# Computed refractive index and formation energy for crystals that contain silicon

What follows is a table of 14 crystals that contain silicon with their refractive index and formation energy, each value calculated with LDA in VASP 6.6.1.

| crystal | long-wavelength refractive index | formation energy (eV/atom) |
|---|---|---|
| SnSiO4 (Pc) | 1.73 | −2.3674 |
| HfSi7C8 (P3m1) | 2.96 | −0.1793 |
| CaZnSi2O6 (C2/c) | 1.82 | −3.0033 |
| SiS2 (I-42d) | 2.40 | −0.7406 |
| SiGe5N8 (I-4) | 2.32 | −0.5154 |
| Si2GeN4 (R3m) | 2.37 | −1.0379 |
| MgSiO3 (C2/m) | 1.72 | −3.1825 |
| SiO2 (P4_32_12) | 1.52 | −3.1377 |
| SiCO4 (Cmmm) | 2.24 | −1.3650 |
| CaCdSi2O6 (C2/c) | 1.81 | −2.9095 |
| Hf5SiN8 (I-4) | 2.87 | −1.7186 |
| SiO2 (C222_1) | 1.50 | −3.1370 |
| SiO2 (fluorite) | 2.06 | −2.0894 |
| ZrSiO4 (I4_1md) | 2.15 | −3.3063 |

Of all the crystals in the table, HfSi7C8 has the highest refractive index, at 2.96, while SiO2 (C222_1) has the lowest, at 1.50. The refractive index follows the formation energy fairly well, in the sense that crystals whose formation energy is higher mostly have a higher refractive index too. Not every pair fits, though. SnSiO4 has a formation energy of −2.3674 eV/atom and ZrSiO4 one of −3.3063 eV/atom, so SnSiO4 is the one with the higher formation energy, and still its refractive index of 1.73 is lower than the 2.15 of ZrSiO4. I also found SiGe5N8 and Hf5SiN8 running the other way. The formation energy of SiGe5N8 is higher than that of Hf5SiN8, −0.5154 eV/atom versus −1.7186 eV/atom, and yet the refractive index of SiGe5N8 is lower, at 2.32 versus 2.87. The 9 crystals that contain oxygen have a mean refractive index of 1.84, while the others average 2.58.